# Calculated surface energy, mean nearest-neighbour distance and minimum direct gap of films that contain phosphorus

The table below lists the surface energy, mean nearest-neighbour distance and minimum direct gap of 16 films that contain phosphorus. I calculate all values with r2SCAN in the unnamed plane-wave code.

| crystal | crystal structure | film | surface energy (J/m²) | mean nearest-neighbour distance (Å) | minimum direct gap (eV) |
|---|---|---|---|---|---|
| Ga6Sb2AsP3(100) | C2 | 6.1 Å | 0.67 | 2.40 | 0.70 |
| Cs4CdAsP(11-20) | R3m | 6.2 Å | 0.18 | 3.06 | 0.71 |
| Ga5AsP3N(100) | Imm2 | 7.5 Å | 0.79 | 2.22 | 0.77 |
| BP(11-20) | wurtzite | 4.7 Å | 1.84 | 1.90 | 0.93 |
| Ga4SbAsP2(11-20) | R3m | 10.2 Å | 0.63 | 2.39 | 1.12 |
| MgZn2P2(11-20) | P-3m1 | 9.8 Å | 0.89 | 2.44 | 1.19 |
| CdGeAsP(11-20) | R3m | 4.1 Å | 0.24 | 2.36 | 1.28 |
| Sr2ZnAsP(110) | Cmc2_1 | 4.1 Å | 0.71 | 2.58 | 1.43 |
| Cd2PCl(11-20) | R3m | 6.5 Å | 0.29 | 2.47 | 1.70 |
| Al2GaAs2P(11-20) | P3m1 | 7.9 Å | 0.84 | 2.38 | 1.76 |
| GaIn3P4(010) | Cm | 8.2 Å | 0.71 | 2.44 | 1.76 |
| GaP(10-10) | wurtzite | 16.6 Å | 0.79 | 2.33 | 1.77 |
| MgGeP2(010) | Pna2_1 | 4.1 Å | 0.64 | 2.28 | 1.80 |
| AlGaAsP(010) | Cm | 17.7 Å | 0.88 | 2.38 | 1.84 |
| AlInP2(11-20) | P3m1 | 14.0 Å | 0.72 | 2.40 | 2.03 |
| In3AsP2(100) | Imm2 | 4.2 Å | 0.54 | 2.51 | 2.06 |

In this table, the minimum direct gap does not follow the surface energy in any clear way. Of the crystals in the table, 3 contain indium. Their mean minimum direct gap is 1.95 eV, against 1.31 eV for the others.